This table holds calculated densities of states near the Fermi level for 8 crystals that contain lead. The method was rVV10, and the program was Quantum ESPRESSO 7.5. The mean atomic mass is not a calculated result. It follows from the formula.

```
crystal       structure  mean atomic mass (u)  DOS within 0.2 eV of the Fermi level (states/eV per atom)
SiPbAs2             R3m                    96                                                      0.177
SiPbSb2             R3m                   120                                                      0.302
Ti2PbBiO6            R3                    61                                                      0.329
Ge2Pb2Te3Se3         Cm                   118                                                      0.596
Si3Ge2PbC2         P3m1                    58                                                      0.173
SiPbBi2             R3m                   163                                                      0.483
PbSe          NiAs type                   143                                                      0.031
LaPbPI2           P-6m2                   126                                                      0.234
```

Top of the range in density of states near the Fermi level: Ge2Pb2Te3Se3, 0.596 states/eV per atom. Bottom: PbSe, 0.031 states/eV per atom. The density of states near the Fermi level gives no useful guide to the mean atomic mass for these crystals. One element changes down a group: SiPbAs2 0.177 states/eV per atom, SiPbSb2 0.302 states/eV per atom, SiPbBi2 0.483 states/eV per atom. The density of states near the Fermi level rises at each step.

Whether each crystal can be made is not known from these calculations. Some are paper structures only.